## Results for crystals that contain magnesium: lattice thermal conductivity at 300 K and maximum zone-centre phonon frequency without LO shift

The table lists lattice thermal conductivity at 300 K and maximum zone-centre phonon frequency without LO shift for 18 crystals that contain magnesium, calculated with r2SCAN in the unnamed code.

| crystal | lattice thermal conductivity at 300 K (W/(m K)) | max. phonon at Γ, no LO shift (cm⁻¹) |
|---|---|---|
| Mg2GaIn3O8 (R-3m) | 17.0 | 626.62 |
| MgCu2GeTe4 (I-42m) | 6.5 | 262.48 |
| MgZn2O3 (Cmc2_1) | 27.5 | 606.61 |
| MgHfO3 (R3c) | 12.2 | 762.12 |
| Mg2PN3 (Cmc2_1) | 27.4 | 1002.95 |
| MgZrN2 (R-3m) | 16.5 | 641.68 |
| MgCd4Te3Se2 (R3m) | 3.9 | 300.61 |
| MgCd2Se3 (P3m1) | 5.6 | 315.52 |
| MgZn2Te3 (P3m1) | 10.9 | 276.57 |
| MgCdO2 (I-42d) | 13.0 | 549.97 |
| Mg2Zn2CdTe5 (I-4m2) | 6.4 | 295.95 |
| MgGaInO4 (Imma) | 15.8 | 647.20 |
| MgZn2Te3 (Cmc2_1) | 9.5 | 278.89 |
| MgZnCd2O4 (Amm2) | 15.7 | 517.59 |
| Mg2Cd2TeS3 (R3m) | 4.7 | 366.94 |
| MgZn3S4 (P3m1) | 18.2 | 394.39 |
| MgHgSe2 (I-42d) | 0.9 | 287.82 |
| MgHgTe2 (I-42d) | 1.0 | 254.72 |

The maximum zone-centre phonon frequency without LO shift ranges from 254.72 cm⁻¹ for MgHgTe2 to 1002.95 cm⁻¹ for Mg2PN3. The data show a tendency for lattice thermal conductivity at 300 K to increase with maximum zone-centre phonon frequency without LO shift: entries with a higher maximum zone-centre phonon frequency without LO shift mostly have a higher lattice thermal conductivity at 300 K. MgHfO3 and MgZn3S4 do not follow this tendency. MgHfO3 has the higher maximum zone-centre phonon frequency without LO shift (762.12 cm⁻¹ against 394.39 cm⁻¹), but its lattice thermal conductivity at 300 K is lower (12.2 W/(m K) against 18.2 W/(m K)). The mean maximum zone-centre phonon frequency without LO shift is 290.88 cm⁻¹ among the 7 crystals that contain tellurium and 577.50 cm⁻¹ among the rest.